Results for crystals of space group Pmm2: static permittivity, Poisson's ratio and bulk modulus

The static permittivity, Poisson's ratio and bulk modulus reported here for 6 crystals of space group Pmm2 are calculated values. They were obtained with VASP 6.6.1, using PBE+D3(BJ).

| crystal | static relative permittivity | Poisson's ratio | bulk modulus (GPa) |
|---|---|---|---|
| ZnSn3O4 | 17 | 0.24 | 31 |
| Al2Se2BrCl | 14 | 0.18 | 30 |
| WMo3S8 | 13 | 0.20 | 63 |
| AlB3PN3 | 10 | 0.25 | 104 |
| ZnCdI2Br2 | 8 | 0.30 | 15 |
| MgCdI2Br2 | 7 | 0.32 | 14 |

In general, a higher static permittivity is accompanied by a lower Poisson's ratio. An exception to this trend is ZnSn3O4: its static permittivity is higher than that of Al2Se2BrCl (17 vs 14), yet its Poisson's ratio is higher (0.24 vs 0.18).

Among the crystals in the table, 3 contain bromine. Their mean static permittivity is 10, while that of the others is 13. Of the crystals listed, ZnSn3O4 has the highest static permittivity (17) and MgCdI2Br2 the lowest static permittivity (7).